The table below collects the electron affinity, ionisation energy and mean nearest-neighbour distance for 11 films with (100) faces, computed with PBEsol in the unnamed plane-wave code.

| crystal | crystal structure | film | electron affinity (eV) | ionisation energy (eV) | mean nearest-neighbour distance (Å) |
|---|---|---|---|---|---|
| Zn2CdTe3(100) | I-4m2 | 8.8 Å | 3.562 | 5.181 | 2.6242 |
| ZnHgSe2(100) | Pna2_1 | 7.2 Å | 4.457 | 5.514 | 2.4344 |
| Ag2HgSiTe4(100) | I-42m | 9.4 Å | 4.788 | 5.178 | 2.5945 |
| GaAlN2(100) | P-4m2 | 4.7 Å | 4.021 | 5.392 | 1.8478 |
| Cd6TeS5(100) | C2 | 12.6 Å | 4.443 | 5.699 | 2.5077 |
| Al3Ga2Sb5(100) | C2 | 14.5 Å | 4.193 | 4.568 | 2.6657 |
| CdSn4Se5(100) | I4/m | 14.0 Å | 4.019 | 4.150 | 2.7630 |
| ThSeO(100) | P4/nmm | 6.0 Å | 2.824 | 4.703 | 2.5000 |
| GaCuO2(100) | Pna2_1 | 5.3 Å | 4.279 | 4.740 | 1.8771 |
| SiO2(100) | Pna2_1 | 10.2 Å | 4.553 | 6.919 | 1.5803 |
| InAgSe2(100) | P4/nmm | 7.9 Å | 4.532 | 4.694 | 2.5610 |

If we look down the mean nearest-neighbour distance column, CdSn4Se5(100) has the largest mean nearest-neighbour distance, 2.7630 Å, while SiO2(100) has the smallest mean nearest-neighbour distance, 1.5803 Å. Broadly, crystals with a larger mean nearest-neighbour distance have a lower ionisation energy, though not every pair follows this. Take Zn2CdTe3(100) and ThSeO(100), though. The mean nearest-neighbour distance of Zn2CdTe3(100) is larger, 2.6242 Å to 2.5000 Å, but its ionisation energy, at 5.181 eV, is higher than the 4.703 eV of ThSeO(100).